For 17 crystals of four elements, the mean nearest-neighbour distance and density were calculated with PBE using CP2K 2026.2. The results are given in the table below. The values of mean atomic mass were taken from the formulas and were not part of the computed results.

| crystal | mean nearest-neighbour distance (Å) | mean atomic mass (u) | density (g/cm³) |
|---|---|---|---|
| NaCuH2O2 (P-4m2) | 1.40 | 20.1 | 3.24 |
| ScAlMgO4 (R3m) | 1.95 | 22.9 | 3.41 |
| K3LiCr2O8 (P-3m1) | 1.94 | 25.4 | 2.70 |
| K3NaCr2O8 (P-3m1) | 1.94 | 26.6 | 2.63 |
| Ca2TiNbO6 (P4/mmm) | 2.12 | 31.7 | 4.20 |
| Ca2ScTaO6 (P4/mmm) | 2.11 | 40.2 | 5.11 |
| Sc2HfGeO7 (Cm) | 1.89 | 41.2 | 4.97 |
| Sc2GaInN4 (P3m1) | 2.07 | 41.3 | 4.80 |
| TiNb4C2N3 (R-3m) | 2.21 | 48.6 | 7.41 |
| ZrTiSi3Ge (C222) | 2.64 | 49.3 | 5.11 |
| Ba2ScNbO6 (P4/mmm) | 2.20 | 50.9 | 5.82 |
| CoNiSi2Ge2 (P4/mmm) | 2.39 | 53.2 | 6.18 |
| AlGaIn2P4 (Fmm2) | 2.43 | 56.3 | 3.96 |
| Ba4Zr3TaO12 (Im-3m) | 2.26 | 59.8 | 6.62 |
| Ru2Pb2N3F3 (Fmm2) | 2.12 | 71.6 | 6.48 |
| Zn2Cd3Se2S3 (Cm) | 2.46 | 72.2 | 4.76 |
| CaZrPd2Sn2 (R3m) | 2.78 | 96.9 | 6.71 |

The density was highest for TiNb4C2N3 (7.41 g/cm³) and lowest for K3NaCr2O8 (2.63 g/cm³). When the crystals were compared pairwise, the one with the higher mean atomic mass usually also had the higher density. For Zn2Cd3Se2S3 and TiNb4C2N3, the relation was reversed: Zn2Cd3Se2S3 had the higher mean atomic mass (72.2 u, compared with 48.6 u), yet its density (4.76 g/cm³) was lower than that of TiNb4C2N3 (7.41 g/cm³). Zn2Cd3Se2S3 has heavier atoms than TiNb4C2N3 but is still less dense. The reason is that its atoms take up more room, at 25.2 Å³ per atom compared with 10.9 Å³. For the 3 crystals that contain nitrogen, the density averaged 6.23 g/cm³. The other crystals averaged 4.67 g/cm³. For TiNb4C2N3 and ZrTiSi3Ge, the mean atomic mass was almost equal, 48.6 u versus 49.3 u, while the density was 7.41 g/cm³ for TiNb4C2N3 and 5.11 g/cm³ for ZrTiSi3Ge.